## Crystals of space group P-6m2: elastic constant C12, maximum zone-centre phonon frequency without LO shift and volume per atom

Listed here are 10 crystals of space group P-6m2 together with their elastic constant C12, maximum zone-centre phonon frequency without LO shift and volume per atom, each calculated with PET-OMat-S in UPET. These results do not indicate whether every crystal listed can be prepared, and some are purely hypothetical.

```
crystal	C12 (GPa)	max. phonon at Γ, no LO shift (cm⁻¹)	volume per atom (Å³)
VAlHN2	141.06	1552.07	9.0
HfSiN2	213.34	538.92	10.2
Li2MnZnO4	101.93	573.94	10.6
TiNbC2	126.36	653.55	11.3
MnIn2FeO6	148.40	655.29	12.2
Zn3Ge3B2C2	86.44	624.35	13.3
Ti2SiGe	77.55	382.35	17.6
NiCuSn2	84.73	240.58	18.3
LaZnAg	53.25	146.10	23.9
Ba2ScAsC	42.05	267.29	30.4
```

The volume per atom and the elastic constant C12 tend to move in opposite directions: where the volume per atom is larger, the elastic constant C12 is mostly lower. MnIn2FeO6 and Li2MnZnO4 run against this tendency. MnIn2FeO6 has the larger volume per atom of the two (12.2 Å³ against 10.6 Å³), yet its elastic constant C12 is higher (148.40 GPa against 101.93 GPa). HfSiN2 shows the highest elastic constant C12, 213.34 GPa, whereas Ba2ScAsC shows the lowest, 42.05 GPa.